## Crystals of space group Pmmn: minimum direct gaps

Using Quantum ESPRESSO 7.5 with PBEsol, we calculated the minimum direct gaps of 10 crystals of space group Pmmn. The results are tabulated here. No calculation enters the mean atomic mass, which is fixed by the formula.

| crystal | minimum direct gap (eV) | mean atomic mass (u) |
|---|---|---|
| Li5AlO4 | 4.97 | 12.6 |
| Al2GaN3 | 2.70 | 27.6 |
| MgZnO2 | 2.87 | 30.4 |
| ScInN2 | 1.93 | 46.9 |
| HfTiO4 | 2.27 | 48.4 |
| GaInN2 | 0.42 | 53.1 |
| LiTa3O8 | 3.09 | 56.5 |
| ZrHfS4 | 0.68 | 66.3 |
| ZrHfSe4 | 0.17 | 97.6 |
| Ta2Se5 | 0.85 | 108.1 |

In general, minimum direct gap falls as mean atomic mass rises in this set. An exception is LiTa3O8, whose mean atomic mass of 56.5 u exceeds that of ScInN2 (46.9 u), yet whose minimum direct gap (3.09 eV) is larger than that of ScInN2 (1.93 eV). We find the smallest minimum direct gap for ZrHfSe4, 0.17 eV, and the largest for Li5AlO4, 4.97 eV. Crystals that contain oxygen (4 in total) have a mean minimum direct gap of 3.30 eV, against 1.12 eV for the others.